Films with (001) faces: electron affinity, minimum direct gap and ionisation energy

For 9 films with (001) faces, we calculated the electron affinity, minimum direct gap and ionisation energy with r2SCAN in GPAW 26.7.0, and the results are listed in the table. Before these calculations, the structures had been relaxed with PBE, which is not the method used for the values here.

```
crystal       crystal structure              film  electron affinity (eV)  minimum direct gap (eV)  ionisation energy (eV)
GeSn(001)                  Pmma   6.3 Å, H-capped                    4.29                     0.83                     5.1
Ge(001)                 diamond  13.0 Å, H-capped                    3.82                     0.98                     4.8
Si(001)                 diamond  17.8 Å, H-capped                    3.88                     1.12                     5.0
AgBr(001)             rock salt             5.8 Å                    4.20                     2.56                     6.0
GeO2(001)              P4_12_12            11.0 Å                    5.94                     2.57                     8.5
HfCdO3(001)                C2/m             7.1 Å                    3.24                     3.22                     6.4
Rb5H4Cl(001)             I4/mmm            12.4 Å                    0.55                     3.22                     3.8
NaBr(001)             rock salt            12.1 Å                    1.76                     4.99                     6.7
KF(001)               rock salt            16.3 Å                    0.37                     5.98                     6.4
```

If we sort the table by minimum direct gap, KF(001) comes out on top with 5.98 eV and GeSn(001) at the bottom with 0.83 eV. Here minimum direct gap and electron affinity tend to go in opposite directions: where the minimum direct gap is larger, the electron affinity is mostly smaller. The tendency does not hold everywhere. Take GeO2(001) and Ge(001): GeO2(001) has the larger minimum direct gap, 2.57 eV against 0.98 eV, but its electron affinity of 5.94 eV is larger than the 3.82 eV of Ge(001). Averaged over the 3 crystals that contain germanium, the minimum direct gap is 1.46 eV, compared with 3.52 eV for the remaining ones.